PBEsol calculations in VASP gave the net spin moment per atom and mean nearest-neighbour distance listed here for 9 crystals of space group I4/mmm that contain ruthenium.

| crystal | net moment per atom (μB) | mean nearest-neighbour distance (Å) |
|---|---|---|
| GdRu2Si2 | 1.42 | 2.521 |
| GdRu2Pb2 | 1.40 | 2.790 |
| Fe4Co5NiRu2 | 1.22 | 2.472 |
| Ca3Ru2O7 | 0.31 | 2.050 |
| Sr3Ru2O7 | 0.29 | 2.107 |
| Ru2Ge3 | 0.17 | 2.588 |
| Ba4TiRuSn2O12 | 0.10 | 2.168 |
| RuGe2 | 0.08 | 2.643 |
| CeRu2Si2 | 0.05 | 2.530 |

Sorting by mean nearest-neighbour distance gives no clear order in net spin moment per atom.